## Tabulated density of states near the Fermi level, maximum atomic spin moment and surface energy of films that contain platinum

The table below lists the density of states near the Fermi level, maximum atomic spin moment and surface energy of 16 films that contain platinum, calculated with PBE in VASP.

```
crystal         crystal structure    film  DOS within 0.2 eV of the Fermi level (states/eV per atom)  max. spin moment of an atom (μB)  surface energy (J/m²)
Ni3Pt2(100)                  C2/m   7.5 Å                                                      1.644                               0.8                  2.051
Fe2NiPt(010)                 C2/m   4.0 Å                                                      1.128                               3.0                  2.007
Co2Pt3Rh(101)              P4/mmm  10.6 Å                                                      1.414                               2.0                  1.983
FeNi2Pt(11-20)              P-6m2   6.6 Å                                                      1.118                               3.0                  1.963
Fe5Ni4Pt(110)                Pmmm   4.2 Å                                                      1.065                               2.9                  1.957
VCrPt4(100)                  C2/m   8.4 Å                                                      0.928                               3.1                  1.957
FeNiPt(11-20)                P3m1   5.3 Å                                                      1.148                               3.1                  1.947
Ni5Pt(110)                   Pmmm   4.2 Å                                                      1.889                               0.7                  1.759
CoPt(101)                  P4/mmm   8.7 Å                                                      1.215                               2.0                  1.701
NiPt(101)                  P4/mmm  13.0 Å                                                      1.560                               0.8                  1.656
Fe2PdPt(110)                 Pmmm   4.4 Å                                                      0.873                               3.0                  1.628
VPt3(111)              Cu3Au type   4.5 Å                                                      1.000                               0.2                  1.583
CuAuPtRu(110)                Pmm2   4.5 Å                                                      1.219                               0.3                  1.365
CoNi3Pt2(100)                C2/m  12.8 Å                                                      1.393                               2.0                  1.344
FeHgPt2(110)               P4/mmm   6.1 Å                                                      0.711                               3.3                  1.271
MnPtSb(110)          half-Heusler   8.8 Å                                                      0.382                               4.0                  0.994
```

The table shows a tendency for the maximum atomic spin moment to be smaller in crystals whose density of states near the Fermi level is higher. The comparison of Co2Pt3Rh(101) with VPt3(111) departs from the trend: the density of states near the Fermi level is 1.414 states/eV per atom for Co2Pt3Rh(101) and 1.000 states/eV per atom for VPt3(111), but the maximum atomic spin moment is 2.0 μB and 0.2 μB, so Co2Pt3Rh(101) has the larger value. With 1.889 states/eV per atom, the density of states near the Fermi level of Ni5Pt(110) is the highest in the table. That of MnPtSb(110), 0.382 states/eV per atom, is the lowest. With a density of states near the Fermi level of 1.215 states/eV per atom for CoPt(101) and 1.219 states/eV per atom for CuAuPtRu(110), the two crystals are almost equal in this respect. Their maximum atomic spin moment, however, is 2.0 μB and 0.3 μB.